**Mean nearest-neighbour distance, minimum direct gap and density for crystals that contain boron**

Calculations with PBEsol in Quantum ESPRESSO 7.5 gave the mean nearest-neighbour distance, minimum direct gap and density shown here. The table contains 9 crystals that contain boron.

\begin{tabular}{lrrr}
\hline
crystal & mean nearest-neighbour distance (Å) & minimum direct gap (eV) & density (g/cm³) \\
\hline
BaAlBO3F2 (P-62c) & 1.732 & 6.400 & 4.5 \\
KZn2BCl2O3 (R32) & 1.893 & 4.211 & 2.7 \\
MgTiB2O6 (R-3) & 1.514 & 2.984 & 3.5 \\
BaB2S4 (Cc) & 2.028 & 2.637 & 3.3 \\
GaB2As3 (Imm2) & 2.133 & 0.681 & 5.4 \\
Al2B3As5 (R3m) & 2.148 & 0.634 & 4.5 \\
GaBPN (Pmc2\_1) & 1.792 & 0.468 & 4.5 \\
BNO2 (Pmm2) & 1.432 & 0.325 & 2.6 \\
B5SbAs2P2 (I-4m2) & 2.042 & 0.260 & 4.7 \\
\hline
\end{tabular}

- Among these crystals, the minimum direct gap is largest for BaAlBO3F2 (6.400 eV). It is smallest for B5SbAs2P2 (0.260 eV).
- In this table, the density does not follow the minimum direct gap in any clear way.
- For the 4 crystals that contain oxygen, the minimum direct gap averages 3.480 eV. For all others it averages 0.936 eV.